We calculated the net spin moments per atom of 6 crystals of space group Cmmm that contain fluorine. The method was PBE, and the program was SIESTA. The atomic positions and cell shapes were taken from a prior PBEsol relaxation. The mean atomic mass in the table comes from the formula alone. No calculation was needed for it.

\begin{tabular}{lrr}
\hline
crystal & mean atomic mass (u) & net moment per atom (μB) \\
\hline
MgFeF4 & 26.0 & 0.667 \\
MgNiF4 & 26.5 & 0.333 \\
MgCoF4 & 26.5 & 0.500 \\
MgCuF4 & 27.3 & 0.167 \\
VNF & 28.0 & 0.333 \\
ZnCu3F8 & 34.0 & 0.250 \\
\hline
\end{tabular}

There is an inverse tendency between mean atomic mass and net spin moment per atom. Crystals with a higher mean atomic mass mostly show a smaller net spin moment per atom. The trend does not hold for VNF and MgCuF4. VNF has a higher mean atomic mass than MgCuF4 (28.0 u and 27.3 u). Its net spin moment per atom of 0.333 μB is still larger than the 0.167 μB of MgCuF4. Of all crystals listed, MgFeF4 has the largest net spin moment per atom (0.667 μB). MgCuF4 has the smallest net spin moment per atom (0.167 μB).